Point defects in crystals that contain cadmium: change in volume per atom and maximum gap near the Fermi level

For 7 point defects in crystals that contain cadmium, the change in volume per atom and maximum gap near the Fermi level given below were calculated with vdW-DF-cx using SIESTA.

<table>
<tr><th>crystal</th><th>crystal structure</th><th>defect</th><th>change in volume (%)</th><th>max. gap near the Fermi level (eV)</th></tr>
<tr><td>ZnCd3S4</td><td>P-43m</td><td>Al-doped, cell of 32 atoms</td><td>1.3</td><td>1.338</td></tr>
<tr><td>Cd4SiGeO8</td><td>P3m1</td><td>12.5% F</td><td>3.5</td><td>0.544</td></tr>
<tr><td>Cd2TeSe</td><td>R3m</td><td>S-doped, cell of 28 atoms</td><td>-1.0</td><td>0.204</td></tr>
<tr><td>CdI2</td><td>P3m1</td><td>16.7% Se</td><td>-5.8</td><td>1.468</td></tr>
<tr><td>CaCd2P2</td><td>P-3m1</td><td>25% S</td><td>1.6</td><td>0.286</td></tr>
<tr><td>CdS</td><td>wurtzite</td><td>Cl-doped, cell of 36 atoms</td><td>1.8</td><td>1.200</td></tr>
<tr><td>Zn4CdSe2S3</td><td>R3m</td><td>As-doped, cell of 30 atoms</td><td>-0.3</td><td>1.061</td></tr>
</table>

Here maximum gap near the Fermi level gives no clear indication of change in volume per atom. For the 3 crystals that contain sulfur, the mean maximum gap near the Fermi level is 1.200 eV, against 0.625 eV for the others.